Calculated density of states near the Fermi level and Fermi velocity of crystals that contain molybdenum

Below are calculated values of density of states near the Fermi level and Fermi velocity for 11 crystals that contain molybdenum. The calculations used optB88-vdW in CP2K. The geometries used here come from an earlier relaxation with r2SCAN.

| crystal | structure | DOS within 0.2 eV of the Fermi level (states/eV per atom) | mean Fermi velocity (×10⁵ m/s) |
|---|---|---|---|
| Pd2Mo | I4/mmm | 0.93 | 2.03 |
| RuMo | WC type | 0.91 | 5.21 |
| GaMo | Cmcm | 0.81 | 3.73 |
| TiMo3 | R-3m | 0.80 | 5.47 |
| NbMoN2 | R-3m | 0.70 | 4.99 |
| MoP | Cmcm | 0.61 | 5.03 |
| WMo2 | I4/mmm | 0.57 | 7.08 |
| NbMo3 | R-3m | 0.52 | 7.31 |
| W3Mo | R-3m | 0.51 | 7.70 |
| MoC | Cmcm | 0.51 | 5.81 |
| MoB | Cmcm | 0.45 | 5.80 |

The highest density of states near the Fermi level here is 0.93 states/eV per atom, for Pd2Mo. The lowest is 0.45 states/eV per atom, for MoB. In this table, the Fermi velocity tends to be lower where the density of states near the Fermi level is higher. NbMo3 has a higher density of states near the Fermi level than MoB, at 0.52 states/eV per atom against 0.45 states/eV per atom. Yet its Fermi velocity is higher, at 7.31 ×10⁵ m/s against 5.80 ×10⁵ m/s.